Films with (11-20) faces: band gap, ionisation energy and electron affinity

Below are the band gap, ionisation energy and electron affinity for 13 films with (11-20) faces, calculated with PBE+D3(BJ) as implemented in VASP. The geometries used here come from an earlier relaxation with PBEsol.

| crystal | crystal structure | film | band gap (eV) | ionisation energy (eV) | electron affinity (eV) |
|---|---|---|---|---|---|
| CaAlAs(11-20) | P3m1 | 9.9 Å | 0.33 | 3.670 | 3.339 |
| Na3LiS4(11-20) | P-6m2 | 8.6 Å | 1.35 | 4.141 | 2.791 |
| Li2SnN2(11-20) | P-3m1 | 6.5 Å | 0.85 | 4.349 | 3.499 |
| Ga2InSb2As(11-20) | P3m1 | 8.6 Å | 0.73 | 4.628 | 3.901 |
| GaInSbAs(11-20) | R3m | 8.6 Å | 0.87 | 4.703 | 3.830 |
| Ga3SbAs2(11-20) | P3m1 | 4.1 Å | 1.28 | 5.042 | 3.757 |
| AlGaInAs3(11-20) | P3m1 | 6.2 Å | 0.34 | 5.076 | 4.736 |
| Cd2PCl(11-20) | P3m1 | 6.5 Å | 1.21 | 5.380 | 4.171 |
| Al3AsP2(11-20) | P3m1 | 9.8 Å | 0.88 | 5.545 | 4.661 |
| ZnSe(11-20) | wurtzite | 8.0 Å | 2.22 | 5.819 | 3.596 |
| Zn3BeSeS3(11-20) | P3m1 | 7.5 Å | 2.76 | 5.950 | 3.187 |
| Zn3Cd2S5(11-20) | R3m | 7.8 Å | 2.25 | 6.119 | 3.870 |
| Mg2BrCl3(11-20) | P-6m2 | 4.3 Å | 3.66 | 7.031 | 3.369 |

Mg2BrCl3(11-20) has the largest band gap in the table at 3.66 eV, while CaAlAs(11-20) has the smallest at 0.33 eV. There is a general tendency for the ionisation energy to be higher where the band gap is larger, with some exceptions. The trend breaks for Na3LiS4(11-20) relative to AlGaInAs3(11-20), where a larger band gap (1.35 eV rather than 0.34 eV) comes with an ionisation energy that is lower, namely 4.141 eV rather than 5.076 eV. The 6 crystals that contain arsenic have a mean band gap of 0.74 eV, against 2.04 eV for the rest.